Worked example: the shear modulus, elastic constant C12 and maximum zone-centre phonon frequency without LO shift of crystals of three elements

The following table gives calculated values for the shear modulus, elastic constant C12 and maximum zone-centre phonon frequency without LO shift of 7 crystals of three elements. The calculations were carried out in the unnamed code with LDA.

| crystal | structure | shear modulus (GPa) | C12 (GPa) | max. phonon at Γ, no LO shift (cm⁻¹) |
|---|---|---|---|---|
| TaNbC2 | P-6m2 | 129 | 193 | 707.9 |
| Sc2SeO2 | I-4m2 | 29 | 151 | 602.6 |
| Zn6SnO8 | Fm-3m | 65 | 138 | 598.6 |
| Mn4Co3Pt | P4/mmm | 85 | 128 | 317.7 |
| MgSnN2 | R3m | 58 | 94 | 680.9 |
| Na2PdC2 | P-3m1 | 23 | 25 | 1878.3 |
| Cs2PdC2 | P-3m1 | 14 | 23 | 1861.7 |

In most cases, a crystal whose elastic constant C12 is higher also has a shear modulus that is higher. Not every crystal fits this picture. For Sc2SeO2 the elastic constant C12 is 151 GPa, which is higher than the 128 GPa of Mn4Co3Pt, but for Mn4Co3Pt the shear modulus is 85 GPa, and that of Sc2SeO2, 29 GPa, is lower.